Using r2SCAN+D4 in VASP, we calculated the ionisation energy and minimum direct gap of 8 films that contain tellurium, and the results are collected in the table below. The crystal structures had already been relaxed with PBEsol before these calculations were made.

| crystal | crystal structure | film | ionisation energy (eV) | minimum direct gap (eV) |
|---|---|---|---|---|
| HgTe(110) | zinc blende | 13.8 Å | 4.99 | 0.52 |
| CdTe(11-20) | wurtzite | 9.2 Å | 5.65 | 2.17 |
| TeO2(101) | P4_32_12 | 8.1 Å | 6.28 | 2.66 |
| SrTe(110) | rock salt | 18.7 Å | 4.31 | 1.81 |
| BiSb3Te4Se2(010) | Cm | 8.4 Å | 5.02 | 0.97 |
| Ag2Te(010) | P2_1/c | 4.4 Å | 4.35 | 0.50 |
| MgZnTe2(11-20) | R3m | 8.8 Å | 5.80 | 2.67 |
| LiTeH(110) | Pmc2_1 | 11.2 Å | 5.17 | 2.62 |

As a loose trend, the ionisation energy is higher in those crystals whose minimum direct gap is larger. The comparison of SrTe(110) with HgTe(110) goes against the trend. With 1.81 eV to 0.52 eV, SrTe(110) has the larger minimum direct gap, but with 4.31 eV to 4.99 eV, its ionisation energy is the lower of the two. For ionisation energy, TeO2(101) sits at the upper end of the table with 6.28 eV and SrTe(110) at the lower end with 4.31 eV.